Listed here are 8 zinc-doped crystals that contain sulfur together with their substitution energy and distance to the site's neighbours. All values were obtained from PBE+D3(BJ) calculations carried out in VASP.

| crystal | crystal structure | defect | substitution energy (eV) | mean distance to neighbours (Å) |
|---|---|---|---|---|
| Sb2TeSeS | R3m | Zn-doped, cell of 35 atoms | −0.205 | 2.313 |
| GaInSeS | P3m1 | Zn-doped, cell of 32 atoms | 0.591 | 2.409 |
| Al4TeSe2S | P3m1 | Zn-doped, +0.75% biaxial strain in the (0001) plane, cell of 32 atoms | 0.818 | 2.482 |
| GaInS2 | P6_3mc | Zn-doped, cell of 32 atoms | 0.675 | 2.368 |
| Ga3InS4 | P3m1 | Zn-doped, cell of 32 atoms | 0.838 | 2.363 |
| In4TeSe2S | P3m1 | Zn-doped, cell of 32 atoms | 0.541 | 2.525 |
| Al2SeS | P-6m2 | Zn-doped, cell of 32 atoms | 1.124 | 2.400 |
| Al4Te2SeS | P3m1 | Zn-doped, cell of 32 atoms | 0.698 | 2.500 |

For the crystals listed, the substitution energy varies without any clear dependence on the distance to the site's neighbours. The 3 crystals that contain aluminium have a mean substitution energy of 0.880 eV, compared with 0.488 eV for the rest. For the neutral defects listed, energies refer to exchange of atoms with the pure elements.